Below are the band gap, ionisation energy and electron affinity of 11 films that contain phosphorus. All values were calculated with PBE+D3, using CP2K. Before these calculations, the structures were relaxed with PBE.

```
crystal	crystal structure	film	band gap (eV)	ionisation energy (eV)	electron affinity (eV)
Ga2SbP(11-20)	P3m1	4.1 Å	1.6	5.32	3.8
Al3Ga2As2P3(11-20)	R3m	7.9 Å	1.3	5.53	4.3
Ga2AsP(11-20)	R3m	8.0 Å	1.2	5.20	4.0
Mg2PBr(11-20)	R3m	12.7 Å	0.9	5.37	4.5
Al5Ga5In5As9P6(010)	–	10 Å, P at the surface	0.8	5.13	4.3
In3Sb2P(11-20)	P3m1	9.1 Å	0.8	4.72	3.9
CaGa2P2(11-20)	P6_3/mmc	3.9 Å	0.7	3.83	3.2
CdSnSbP(11-20)	R3m	8.7 Å	0.5	4.96	4.4
Ga5SbAs2P2(11-20)	R3m	6.1 Å	0.4	5.07	4.7
Ga4SbAsP2(11-20)	R3m	6.1 Å	0.3	4.99	4.7
AgP2(001)	P2_1/c	14.5 Å	0.3	5.29	5.0
```

A larger band gap generally goes with a smaller electron affinity. Al3Ga2As2P3(11-20) and CaGa2P2(11-20) run against this tendency. Al3Ga2As2P3(11-20) has the larger band gap, 1.3 eV against 0.7 eV, but its electron affinity, 4.3 eV, is larger than the 3.2 eV of CaGa2P2(11-20).